All volume per atom, estimated Vickers hardness, elastic constant C44 and elastic constant C12 values in the following table come from PBE calculations in GPAW 26.7.0. The table covers 8 crystals of four elements.

| crystal | volume per atom (Å³) | estimated Vickers hardness (GPa) | C44 (GPa) | C12 (GPa) |
|---|---|---|---|---|
| Al2GaSb2As (P3m1) | 28.1 | 4.82 | 28.2 | 31.5 |
| AlGaIn2Sb4 (P-4m2) | 32.9 | 3.50 | 29.7 | 18.6 |
| Al2BSb2As (P3m1) | 24.0 | 5.98 | 32.7 | 32.4 |
| AlGaIn2As4 (P-42m) | 26.4 | 4.71 | 39.7 | 41.6 |
| AlGaIn2As4 (P-4m2) | 26.4 | 4.67 | 40.0 | 24.0 |
| Al2InAs2N (I-4m2) | 19.6 | 5.46 | 41.5 | 61.8 |
| AlGaBAs3 (P3m1) | 20.5 | 7.19 | 43.0 | 41.3 |
| GaB2SbAs2 (P3m1) | 18.7 | 9.67 | 59.9 | 46.8 |

As a rule, where the volume per atom is larger, the elastic constant C12 is lower. Among the exceptions I count AlGaIn2As4 (P-42m) and Al2BSb2As. Here the crystal with the larger volume per atom, AlGaIn2As4 (P-42m) (26.4 Å³ against 24.0 Å³), has the higher elastic constant C12 (41.6 GPa against 32.4 GPa). The highest elastic constant C12 in the table belongs to Al2InAs2N (61.8 GPa), the lowest to AlGaIn2Sb4 (18.6 GPa).